**Computed values: band gap and surface energy of films that contain oxygen**

Below you will find 9 films that contain oxygen. Their band gap and surface energy were calculated with PBEsol, and the unnamed code was the program used.

```
crystal,crystal structure,film,band gap (eV),surface energy (J/m²)
LaSO(110),Cmce,13.4 Å,1.604,0.964
AlInO3(10-10),P6_3/mmc,8.5 Å,1.413,1.050
MgZnO2(010),C2/m,6.0 Å,1.050,1.847
NbWO4(100),Cmmm,10.5 Å,0.000,1.649
BaNiO3(11-20),P6_3mc,5.6 Å,0.873,0.860
SnO2(0001),P3_221,12.5 Å,1.539,0.352
LaZnPO(100),P4/nmm,12.0 Å,1.028,0.975
HfTiO4(010),Pc,9.9 Å,3.053,1.526
PaSO(110),half-Heusler,8.4 Å,0.000,-0.668
```

A quick scan shows that the surface energy ranges from -0.668 J/m² for PaSO(110) up to 1.847 J/m² for MgZnO2(010). Next, look at band gap against surface energy. Here the values do not follow any clear pattern.